### Calculated mean nearest-neighbour distance, shear modulus, formation energy and bulk modulus of crystals of space group C222

Using MACE with MACE-MPA-0, I obtained the mean nearest-neighbour distance, shear modulus, formation energy and bulk modulus of 12 crystals of space group C222, listed in the table below.

| crystal | mean nearest-neighbour distance (Å) | shear modulus (GPa) | formation energy (eV/atom) | bulk modulus (GPa) |
|---|---|---|---|---|
| Zn5Te2SeS2 | 2.48 | 22.19 | -0.62 | 51.96 |
| CoNiSn8 | 2.70 | 23.10 | -0.08 | 61.83 |
| In3As2P | 2.62 | 23.30 | -0.24 | 58.33 |
| Si3Sn9O16 | 1.93 | 24.26 | -1.85 | 68.81 |
| SrLa3Si8 | 2.63 | 36.60 | -0.59 | 72.91 |
| Ti3NbO8 | 1.97 | 40.07 | -3.06 | 136.51 |
| ScNb2AlO8 | 1.97 | 46.06 | -2.99 | 147.53 |
| Al8CuPtIr2 | 2.58 | 53.62 | -0.57 | 145.01 |
| Ta4Al11Ru | 2.67 | 88.49 | -0.34 | 173.46 |
| TaNb2Ge6 | 2.70 | 113.00 | -0.32 | 182.86 |
| Ta2NbGe6 | 2.69 | 116.31 | -0.28 | 184.96 |
| NbV2Si6 | 2.50 | 145.82 | -0.50 | 206.35 |

Looking at the formation energies and mean nearest-neighbour distances together, a higher formation energy is mostly accompanied by a larger mean nearest-neighbour distance. The tendency does not hold for In3As2P and Ta4Al11Ru. The formation energy of In3As2P is higher (-0.24 eV/atom, against -0.34 eV/atom for Ta4Al11Ru). Its mean nearest-neighbour distance is smaller (2.62 Å, against 2.67 Å). Averaged over the 3 crystals that contain oxygen, the formation energy is -2.63 eV/atom. For the remaining crystals, the mean is -0.39 eV/atom.